I computed the surface energy, mean nearest-neighbour distance and density of states near the Fermi level of 13 films with (001) faces at the r2SCAN level with the unnamed plane-wave code, and the table below summarizes the values.

```
crystal        crystal structure    film  surface energy (J/m²)  mean nearest-neighbour distance (Å)  DOS within 0.2 eV of the Fermi level (states/eV per atom)
ThB12(001)                 Fm-3m  11.3 Å                  3.630                                1.785                                                       0.27
CsSeO4(001)             I4_1/amd   7.3 Å                  0.124                                1.882                                                       1.36
RuO2(001)                 rutile  15.5 Å                  1.995                                1.909                                                       0.43
TiC(001)               rock salt  10.7 Å                  1.792                                2.124                                                       0.14
NiSi(001)                   Pnma  11.2 Å                  2.038                                2.259                                                       0.35
NiRhAs(001)               P4/nmm  12.2 Å                  1.597                                2.404                                                       0.32
FeNi(001)                   Pmma  12.9 Å                  2.107                                2.445                                                       0.59
PdSe2(001)                  Pa-3  12.7 Å                  0.271                                2.451                                                       0.39
TiMo2Si6(001)               C222   6.5 Å                  2.194                                2.506                                                       0.49
MgAl2Cu(001)                Cmcm  10.6 Å                  1.575                                2.517                                                       0.42
NbPSe(001)                  Immm  18.6 Å                  1.082                                2.534                                                       0.42
Y4ScAs5(001)                I4/m   8.5 Å                  0.729                                2.810                                                       0.04
Al(001)                      fcc   8.1 Å                  1.140                                2.824                                                       0.43
```

The lowest density of states near the Fermi level in this set is that of Y4ScAs5(001) (0.04 states/eV per atom), and the highest is that of CsSeO4(001) (1.36 states/eV per atom). The surface energy and the density of states near the Fermi level do not appear to be related in any clear way here. I find a mean density of states near the Fermi level of 0.72 states/eV per atom for the 3 crystals that contain selenium, and 0.35 states/eV per atom for the rest.